# Results on minimum direct gaps for crystals of three elements

So far, 9 crystals of three elements have been calculated with rev-vdW-DF2 in CP2K, and their minimum direct gaps are listed in the table. Relaxation of the structures had been done with r2SCAN before this step. Mean atomic masses were taken from the formulas, not from the calculations.

\begin{tabular}{lrrr}
\hline
crystal & structure & mean atomic mass (u) & minimum direct gap (eV) \\
\hline
GaAlN2 & Cm & 31.18 & 2.933 \\
AlInO3 & P6\_3/mmc & 37.96 & 2.660 \\
Si4GeC5 & Cm & 24.50 & 2.091 \\
GeSnO4 & Pnc2 & 42.56 & 1.385 \\
Ga5InN6 & Cm & 45.62 & 1.169 \\
Si4PbC5 & Cm & 37.96 & 1.124 \\
Al7Sb3P4 & R3m & 48.43 & 0.424 \\
W3MoO12 & Pmm2 & 52.47 & 0.322 \\
Cd3Te2Se & P3m1 & 111.90 & 0.163 \\
\hline
\end{tabular}

Where the minimum direct gap is larger, the mean atomic mass is usually lower. The trend does not hold for GeSnO4 and Si4PbC5. Although GeSnO4 has the larger minimum direct gap (1.385 eV against 1.124 eV), its mean atomic mass is higher: 42.56 u against 37.96 u.